Ran 11 crystals that contain antimony in the unnamed plane-wave code with HISS. The table lists the resulting mean nearest-neighbour distance and density.

| crystal | structure | mean nearest-neighbour distance (Å) | density (g/cm³) |
|---|---|---|---|
| BiSb | R3m | 2.9668 | 8.2 |
| In2Ag2SnSb | P-4m2 | 2.8961 | 7.6 |
| CaCuSb | P6_3/mmc | 2.8166 | 5.3 |
| InSb | zinc blende | 2.8155 | 5.7 |
| PtSb2 | Pa-3 | 2.6718 | 10.9 |
| Gd4BiSbC4 | P4/mmm | 2.6063 | 8.1 |
| Ni4Sn2BiSb | I4/mmm | 2.5800 | 9.3 |
| Ni4AgSn2Sb | I4/mmm | 2.5383 | 8.7 |
| AlInBSb3 | Imm2 | 2.5299 | 5.4 |
| GaNi4Sn2Sb | I4/mmm | 2.4709 | 8.3 |
| ScSbO3 | R3m | 1.9876 | 4.9 |

Largest value of mean nearest-neighbour distance is for BiSb (2.9668 Å). Smallest is for ScSbO3 (1.9876 Å). Density and mean nearest-neighbour distance do not follow each other here in any clear way.